The table lists band gap and maximum atomic spin moment for 6 crystals that contain manganese, calculated with rev-vdW-DF2+U in VASP. Structures were relaxed beforehand with PBEsol. Unlike the other columns, the mean atomic mass needs no calculation: the formula fixes it.

| crystal | band gap (eV) | mean atomic mass (u) | max. spin moment of an atom (μB) |
|---|---|---|---|
| MnCdSe2 (Cm) | 1.3 | 81.32 | 4.501 |
| BaMnO3 (P6_3/mmc) | 1.6 | 48.05 | 2.995 |
| ZrMnO3 (R-3) | 3.5 | 38.83 | 4.630 |
| MnGeO3 (R-3) | 2.3 | 35.11 | 4.632 |
| TiMnO3 (R-3) | 2.6 | 30.16 | 4.591 |
| K2MnF4 (I4/mmm) | 3.6 | 29.88 | 4.637 |

Where the maximum atomic spin moment is larger, the mean atomic mass is lower in most cases. MnCdSe2 and BaMnO3 run against this: MnCdSe2 has the larger maximum atomic spin moment (4.501 μB against 2.995 μB), yet its mean atomic mass is higher, 81.32 u against 48.05 u.